## Surface energy and mean nearest-neighbour distance of films that contain chromium from calculation

Below are 6 films that contain chromium. Their surface energy and mean nearest-neighbour distance come from PET-OMat-S calculations carried out in UPET.

| crystal | crystal structure | film | surface energy (J/m²) | mean nearest-neighbour distance (Å) |
|---|---|---|---|---|
| CrAlCo2(110) | Heusler | 4.0 Å | 2.2 | 2.3271 |
| CrMoN2(10-10) | P6_3/mmc | 7.2 Å | 1.8 | 2.0211 |
| CrMo(010) | Cmmm | 6.4 Å | 2.8 | 2.5336 |
| CrTe(11-20) | NiAs type | 8.3 Å | 0.4 | 2.7553 |
| TaCrO4(010) | Cmmm | 9.8 Å | 0.6 | 1.9808 |
| CrCuAsBr(11-20) | R3m | 3.7 Å | 0.1 | 2.4190 |

The surface energy does not follow the mean nearest-neighbour distance in any clear way here. The highest surface energy belongs to CrMo(010), at 2.8 J/m². The lowest belongs to CrCuAsBr(11-20), at 0.1 J/m².